### Mean nearest-neighbour distance, electron affinity, ionisation energy and minimum direct gap in sheets that contain selenium

Calculated with r2SCAN in the unnamed plane-wave code: mean nearest-neighbour distance, electron affinity, ionisation energy and minimum direct gap of 11 sheets that contain selenium.

| crystal | mean nearest-neighbour distance (Å) | electron affinity (eV) | ionisation energy (eV) | minimum direct gap (eV) |
|---|---|---|---|---|
| ScInSe3 | 2.663 | 6.043 | 6.614 | 1.0 |
| HfTiSe4 | 2.594 | 5.395 | 5.626 | 0.2 |
| Zr2SeS3 | 2.586 | 5.253 | 6.479 | 1.3 |
| SnSe2 | 2.716 | 5.234 | 6.363 | 1.5 |
| Zr2PtSe3S3 | 2.529 | 4.912 | 5.988 | 1.1 |
| Y2Se2O | 2.508 | 4.422 | 4.812 | 0.5 |
| Bi2Se3 | 2.771 | 4.370 | 5.833 | 1.5 |
| PtSe2 | 2.512 | 4.367 | 5.962 | 1.8 |
| WMoSe4 | 2.541 | 3.888 | 5.449 | 1.6 |
| Al6Se5S | 2.416 | 3.786 | 6.079 | 2.3 |
| WSe2 | 2.534 | 3.683 | 5.328 | 1.6 |

ScInSe3 has the largest electron affinity in the table, 6.043 eV. WSe2 has the smallest, 3.683 eV. The table shows a tendency: a larger electron affinity goes mostly with a smaller minimum direct gap.

Zr2SeS3 and Y2Se2O go against this. Zr2SeS3 has the larger electron affinity (5.253 eV against 4.422 eV), yet its minimum direct gap is larger: 1.3 eV against 0.5 eV. Y2Se2O and PtSe2 have nearly the same electron affinity, 4.422 eV and 4.367 eV. Their minimum direct gap differs clearly: 0.5 eV against 1.8 eV.